The Young's modulus, elastic constant C12 and maximum zone-centre phonon frequency without LO shift shown below were not measured but calculated, with PET-OMat-S in UPET, for 13 crystals that contain magnesium. One column needs no calculation at all: the mean atomic mass comes straight from the formula of each crystal.

| crystal | structure | mean atomic mass (u) | Young's modulus (GPa) | C12 (GPa) | max. phonon at Γ, no LO shift (cm⁻¹) |
|---|---|---|---|---|---|
| Mg3Hg3Te5Se | P3m1 | 116.0 | 35 | 29.7 | 252.68 |
| Cs2Mg2BiSb | P4mm | 107.5 | 26 | 6.8 | 233.85 |
| MgCdAg2 | Heusler | 88.1 | 58 | 64.2 | 193.94 |
| Li2MgMnPd4 | R-3m | 64.9 | 92 | 69.2 | 374.14 |
| YMg | CsCl type | 56.6 | 55 | 34.0 | 219.68 |
| Mg2CoAg | P4/mmm | 53.9 | 89 | 59.1 | 308.57 |
| CaMgGe | half-Heusler | 45.7 | 60 | 12.1 | 213.24 |
| Mg3Se2S | I-4m2 | 43.8 | 44 | 27.6 | 343.10 |
| Mg5TeSeS3 | R3m | 42.4 | 46 | 34.3 | 378.89 |
| Mg4CdSnO6 | P-3m1 | 35.4 | 165 | 72.3 | 575.51 |
| Mg2SiSnN4 | I-4 | 31.4 | 192 | 89.5 | 745.06 |
| MgO | zinc blende | 20.2 | 137 | 94.8 | 488.98 |
| MgSiO3 | R3c | 20.1 | 336 | 146.9 | 813.03 |

Reading down the column, we find that the Young's modulus is highest for MgSiO3, at 336 GPa, and lowest for Cs2Mg2BiSb, at 26 GPa. As a rule of thumb for this table, a higher elastic constant C12 mostly comes with a higher Young's modulus, even if not every pair of crystals follows it. We should not expect the rule to hold for every pair. For Mg5TeSeS3 and CaMgGe, the elastic constant C12 values are 34.3 GPa and 12.1 GPa, so Mg5TeSeS3 has the higher one, but the Young's modulus values are 46 GPa and 60 GPa, and the Young's modulus of Mg5TeSeS3 is lower. It can also help to split the table into groups. The 3 crystals that contain oxygen have a mean Young's modulus of 213 GPa, while the rest have a mean of 70 GPa.